Table of change in volume per atom, gap between filled and empty levels and substitution energy, indium-doped crystals that contain gallium

The table below lists change in volume per atom, gap between filled and empty levels and substitution energy for 16 indium-doped crystals that contain gallium, calculated with PBEsol in the unnamed code.

```
crystal     crystal structure                                                               defect  change in volume (%)  gap between filled and empty levels (eV)  substitution energy (eV)
ThGa2                I4_1/amd  In-doped, +1.6% biaxial strain in the (001) plane, cell of 30 atoms                   0.7                                     0.000                     0.779
GaCuHg2S4                 I-4                                           In-doped, cell of 32 atoms                   0.9                                     0.000                    -0.086
Al4Ga2P3N3               P3m1                                           In-doped, cell of 48 atoms                   0.8                                     0.000                     1.208
Zn3Ga2Se6                  R3                                           In-doped, cell of 33 atoms                   1.7                                     0.000                     1.391
Al3GaP2N2                P3m1                                           In-doped, cell of 32 atoms                   1.8                                     0.000                     0.560
ZnAlGaO4                 Imma                                           In-doped, cell of 28 atoms                   3.9                                     0.000                     2.072
GaAgTe2                 I-42d                                           In-doped, cell of 32 atoms                   1.3                                     0.244                     0.068
Al2Ga5Sb7                Imm2                                           In-doped, cell of 28 atoms                   1.4                                     0.303                     0.140
GaAs                 wurtzite                                           In-doped, cell of 36 atoms                   1.3                                     0.342                     0.376
Ga5As4P                    Cm                                           In-doped, cell of 30 atoms                   1.5                                     0.569                     0.407
GaAlP2                    R3m                                           In-doped, cell of 28 atoms                   1.4                                     0.611                     0.515
GaP                      R-3m                                           In-doped, cell of 52 atoms                   0.9                                     0.673                     0.522
ZnGa2SiAs4              I-42m                                           In-doped, cell of 40 atoms                   1.1                                     0.734                     0.385
ZnAlGaSe4                 I-4                                           In-doped, cell of 35 atoms                   1.0                                     1.796                     0.220
AlGa3O6                    Cm                                           In-doped, cell of 30 atoms                   2.4                                     2.363                     1.641
MgGa2SiN4               I-42m                                           In-doped, cell of 40 atoms                   1.6                                     2.555                     1.414
```

In this set, gap between filled and empty levels does not follow change in volume per atom in any clear way. Defect energies are for neutral defects, with atoms exchanged with the pure elements.